Crystals that contain molybdenum, with calculated c-axis phonon-limited resistivity at 300 K, electron–phonon coupling constant, volume per atom and product of resistivity and mean free path

For 19 crystals that contain molybdenum, the c-axis phonon-limited resistivity at 300 K, electron–phonon coupling constant, volume per atom and product of resistivity and mean free path were calculated with PBEsol in the unnamed plane-wave code and collected in the table below.

| crystal | structure | c-axis phonon-limited resistivity at 300 K (μΩ cm) | electron–phonon coupling λ | volume per atom (Å³) | resistivity × mean free path (×10⁻¹⁶ Ω m²) |
|---|---|---|---|---|---|
| TaNb2Mo3 | P4/mmm | 5.1 | 0.27 | 16.3 | 6.59 |
| TaMo5 | P4/mmm | 5.7 | 0.30 | 15.7 | 7.53 |
| W3Mo2 | I4/mmm | 6.0 | 0.33 | 15.5 | 7.35 |
| Ta2Mo3 | R-3m | 6.3 | 0.23 | 16.2 | 8.89 |
| WMo | P4/nmm | 6.5 | 0.35 | 15.5 | 7.60 |
| TiMo5 | P4/mmm | 7.0 | 0.24 | 15.3 | 8.46 |
| TaMo | P4/mmm | 9.9 | 0.32 | 16.4 | 7.75 |
| Rh5Mo | P-62m | 11.5 | 0.36 | 13.7 | 7.41 |
| Ta2Mo | I4/mmm | 15.2 | 0.58 | 16.8 | 6.48 |
| WMoC | R3m | 16.3 | 0.45 | 12.2 | 8.29 |
| ZrMoC2 | P-6m2 | 20.0 | 0.31 | 11.2 | 26.32 |
| MoSb | WC type | 20.8 | 0.35 | 19.3 | 14.36 |
| Ti2Mo3 | R-3m | 23.2 | 0.57 | 15.3 | 10.70 |
| NbMoN | P3m1 | 23.7 | 1.15 | 12.7 | 7.00 |
| Pt4Mo | I4/m | 23.8 | 0.30 | 14.9 | 11.90 |
| Ti2NiMo | P4/mmm | 36.1 | 0.56 | 14.2 | 9.21 |
| TiMoN | I-4m2 | 57.0 | 0.47 | 11.7 | 16.80 |
| Mo2AlC | P-6m2 | 88.2 | 0.49 | 12.9 | 11.15 |
| HfMoPC | P3m1 | 282.0 | 0.45 | 13.4 | 17.91 |

The table showed a tendency for crystals of larger product of resistivity and mean free path to have a higher c-axis phonon-limited resistivity at 300 K. The tendency did not hold for Ta2Mo3 and NbMoN. With a larger product of resistivity and mean free path (8.89 ×10⁻¹⁶ Ω m² against 7.00 ×10⁻¹⁶ Ω m²), Ta2Mo3 nevertheless had the lower c-axis phonon-limited resistivity at 300 K of the two (6.3 μΩ cm against 23.7 μΩ cm).